## Crystals of two elements compared by volume per atom, density and minimum direct gap

Calculated values only: volume per atom, density and minimum direct gap of 18 crystals of two elements, obtained with the unnamed code at the r2SCAN+D4 level.

```
crystal             volume per atom (Å³)  density (g/cm³)  minimum direct gap (eV)
CaH2 (Pnma)                        11.67             2.00                      4.3
RbCl (rock salt)                   35.77             2.81                      5.6
BP (zinc blende)                   11.55             3.00                      3.6
AlN (wurtzite)                     10.32             3.30                      4.9
AlN (P6_3/mmc)                      9.63             3.53                      4.1
MgO (rock salt)                     9.22             3.63                      5.8
AlAs (zinc blende)                 22.66             3.73                      2.7
Si3N4 (Fd-3m)                       8.19             4.06                      4.1
Sb2S3 (Pnma)                       24.89             4.53                      1.6
GaSe (P6_3/mmc)                    24.70             5.00                      1.5
GaSe (R3m)                         24.65             5.01                      1.5
BAs (zinc blende)                  13.54             5.26                      3.4
ZnSe (R3m)                         22.49             5.33                      2.0
GaSb (wurtzite)                    28.43             5.59                      0.4
CdTe (wurtzite)                    34.82             5.72                      1.3
GaN (P6_3/mmc)                     11.07             6.28                      2.0
In2O3 (C2/m)                       12.16             7.58                      1.4
BiO2 (C2/c)                        14.08             9.47                      1.7
```

The minimum direct gap mostly runs against the density here, with some exceptions. Compare GaN with GaSe (P6_3/mmc). The density of GaN is 6.28 g/cm³, that of GaSe (P6_3/mmc) 5.00 g/cm³, and yet the minimum direct gap of GaN (2.0 eV) is larger than that of GaSe (P6_3/mmc) (1.5 eV). Of all entries, MgO has the largest minimum direct gap (5.8 eV) and GaSb the smallest (0.4 eV). The 4 crystals that contain gallium have a mean minimum direct gap of 1.4 eV. The others average 3.3 eV.